# Crystals that contain hafnium: minimum optical phonon frequency and Poisson's ratio

The table below gives calculated values of the minimum optical phonon frequency and Poisson's ratio for 10 crystals that contain hafnium. All calculations used SevenNet-0 as implemented in SevenNet 0.13.0.

| crystal | structure | min. optical phonon at Γ (cm⁻¹) | Poisson's ratio |
|---|---|---|---|
| CaHf2PbO6 | Amm2 | 44 | 0.2832 |
| Hf2SiGeO8 | P2/m | 93 | 0.2845 |
| Hf2Sn2SeS7 | Cm | 43 | 0.2851 |
| HfTiN2 | P-6m2 | 163 | 0.3115 |
| ZrHfTiN3 | I4mm | 102 | 0.3293 |
| Y4ZrHfO10 | Amm2 | 76 | 0.3495 |
| ZrHf2NbN4 | P2/m | -43 | 0.3598 |
| HfVMoC2 | R3m | 94 | 0.3620 |
| Hf3NbO8 | Amm2 | 57 | 0.3747 |
| HfZnCu2S4 | I-42m | 56 | 0.3787 |

Of all entries, HfTiN2 has the highest minimum optical phonon frequency (163 cm⁻¹) and ZrHf2NbN4 the lowest (-43 cm⁻¹). In the present data, minimum optical phonon frequency and Poisson's ratio vary largely independently of each other. The minimum optical phonon frequency hardly distinguishes Hf2SiGeO8 (93 cm⁻¹) from HfVMoC2 (94 cm⁻¹), but the Poisson's ratio does, at 0.2845 and 0.3620. As is customary, imaginary phonon frequencies are reported in the table as negative numbers, and any such value signals that the structure is not stable in this form.